Calculated bulk modulus and Poisson's ratio of crystals of space group Pmm2

The table lists the bulk modulus and Poisson's ratio of 13 crystals of space group Pmm2, all calculated with MACE-MPA-0 in MACE.

```
crystal     bulk modulus (GPa)  Poisson's ratio
GaTlAsP                     58            0.341
Ta2WMoP4                   219            0.255
KLaSn2O6                   148            0.266
Mo2AsP                     213            0.258
AlSb3As2P2                  44            0.370
CoAg2Sn                     92            0.375
ZnCdSeS                     52            0.333
GaB3SbAs3                  100            0.297
Ni6Sn2BiSb                 114            0.322
RbCd3HgAs3                  22            0.330
GaIn3P4                     70            0.306
Zr2TiNbSi8                 144            0.232
ScIn5N6                    111            0.323
```

On the whole, the Poisson's ratio falls as the bulk modulus rises: where the bulk modulus is higher, the Poisson's ratio is mostly lower. Compare CoAg2Sn with RbCd3HgAs3: the bulk modulus of CoAg2Sn, 92 GPa, exceeds that of RbCd3HgAs3, 22 GPa, yet the Poisson's ratio of CoAg2Sn, 0.375, is higher than the 0.330 of RbCd3HgAs3.